The table lists work function, mean nearest-neighbour distance, density of states near the Fermi level and surface energy for 6 films with (001) faces that contain iridium. All values were calculated with PBEsol in the unnamed plane-wave code.

\begin{tabular}{lrrrrrr}
\hline
crystal & crystal structure & film & work function (eV) & mean nearest-neighbour distance (Å) & DOS within 0.2 eV of the Fermi level (states/eV per atom) & surface energy (J/m²) \\
\hline
TiIr2WO8(001) & Immm & 9.8 Å & 5.20 & 1.94 & 0.3 & 0.974 \\
CoIrSiGe(001) & P2\_1 & 9.4 Å & 4.81 & 2.35 & 0.7 & 1.657 \\
IrO2(001) & Pa-3 & 9.7 Å & 5.51 & 1.95 & 0.7 & 2.048 \\
PtIrSi2(001) & P2\_1/m & 6.0 Å & 4.54 & 2.38 & 0.4 & 2.050 \\
Mn2PtIr(001) & C2/m & 4.3 Å & 4.79 & 2.55 & 1.2 & 2.186 \\
Ir(001) & fcc & 11.5 Å & 5.67 & 2.66 & 0.9 & 3.233 \\
\hline
\end{tabular}

The mean nearest-neighbour distance ranges from 1.94 Å for TiIr2WO8(001) to 2.66 Å for Ir(001). Where the mean nearest-neighbour distance is larger, the surface energy is usually higher as well.

Compare CoIrSiGe(001) (mean nearest-neighbour distance 2.35 Å, surface energy 1.657 J/m²) with IrO2(001) (mean nearest-neighbour distance 1.95 Å, surface energy 2.048 J/m²). CoIrSiGe(001) has the larger mean nearest-neighbour distance, yet the lower surface energy. For TiIr2WO8(001) and IrO2(001), the mean nearest-neighbour distance is nearly identical (1.94 Å, 1.95 Å), while the surface energy is clearly different (0.974 J/m², 2.048 J/m²).